For 9 crystals of space group I4/mmm we ran PBEsol calculations in the unnamed code. The table shows the resulting mean nearest-neighbour distance and density. The mean atomic mass in the table is not a calculated result. It follows directly from the formula.

\begin{tabular}{lrrr}
\hline
crystal & mean nearest-neighbour distance (Å) & mean atomic mass (u) & density (g/cm³) \\
\hline
Cs2GePbI2Br4 & 3.0485 & 111.91 & 4.8 \\
Ba3Hf2Te7 & 2.9734 & 138.51 & 6.5 \\
Sn3SeS2 & 2.8569 & 83.20 & 5.6 \\
Pt & 2.7012 & 195.08 & 21.3 \\
TlNi2S2 & 2.4253 & 77.18 & 7.4 \\
Zn2Cu3S5 & 2.4126 & 48.17 & 5.5 \\
HfTa2C3 & 2.2257 & 96.07 & 14.1 \\
V2Pb3O7 & 2.0913 & 69.62 & 9.3 \\
Na2La2Si3O10 & 1.8957 & 33.41 & 5.2 \\
\hline
\end{tabular}

If you compare pairs of crystals, the one with the higher mean atomic mass mostly also has the larger mean nearest-neighbour distance. An example that breaks the pattern: Pt (mean atomic mass 195.08 u, mean nearest-neighbour distance 2.7012 Å) and Cs2GePbI2Br4 (mean atomic mass 111.91 u, mean nearest-neighbour distance 3.0485 Å). Although the mean atomic mass of Pt is higher, its mean nearest-neighbour distance is smaller. The mean nearest-neighbour distance ranges from 1.8957 Å for Na2La2Si3O10 up to 3.0485 Å for Cs2GePbI2Br4.